The table lists 19 crystals of space group P3m1 with their density and mean nearest-neighbour distance, calculated with PET-OMAD-S+D3(BJ) in UPET 0.3.1. The mean atomic mass requires no calculation beyond the formula.

| crystal | mean atomic mass (u) | density (g/cm³) | mean nearest-neighbour distance (Å) |
|---|---|---|---|
| ZnHgTeSe | 118.14 | 7.197 | 2.555 |
| W4TeS7 | 90.62 | 8.719 | 2.419 |
| ScGaSb2 | 89.55 | 4.925 | 2.675 |
| Mo2Se3S | 76.81 | 7.072 | 2.461 |
| NaAsTeSe | 76.12 | 4.000 | 2.625 |
| MgCdPI | 73.65 | 4.249 | 2.537 |
| Al2Ga2Te2SeS | 69.96 | 4.624 | 2.489 |
| Al4Te2SeS | 59.27 | 3.885 | 2.499 |
| Na2Al2Se3S | 46.11 | 3.273 | 2.366 |
| Al3SbP2 | 44.11 | 3.274 | 2.391 |
| SiSnC2 | 42.70 | 5.527 | 1.964 |
| ZrMoTeO8 | 40.25 | 4.039 | 1.827 |
| YAl2InN4 | 39.21 | 4.921 | 1.957 |
| ScGaN2 | 35.67 | 4.736 | 1.970 |
| Al2GaP2N | 33.27 | 3.303 | 2.123 |
| HfSi5C6 | 32.58 | 4.913 | 1.898 |
| GaAlN2 | 31.18 | 4.821 | 1.899 |
| ZnBeO2 | 26.60 | 4.881 | 1.709 |
| TiSiC2 | 24.99 | 3.652 | 1.916 |

Of all entries, the mean nearest-neighbour distance is largest for ScGaSb2, at 2.675 Å, and smallest for ZnBeO2, at 1.709 Å. The mean atomic mass and the mean nearest-neighbour distance tend to increase together. W4TeS7 and MgCdPI run against this. W4TeS7 has the higher mean atomic mass (90.62 u against 73.65 u), but its mean nearest-neighbour distance, 2.419 Å, is smaller than the 2.537 Å of MgCdPI.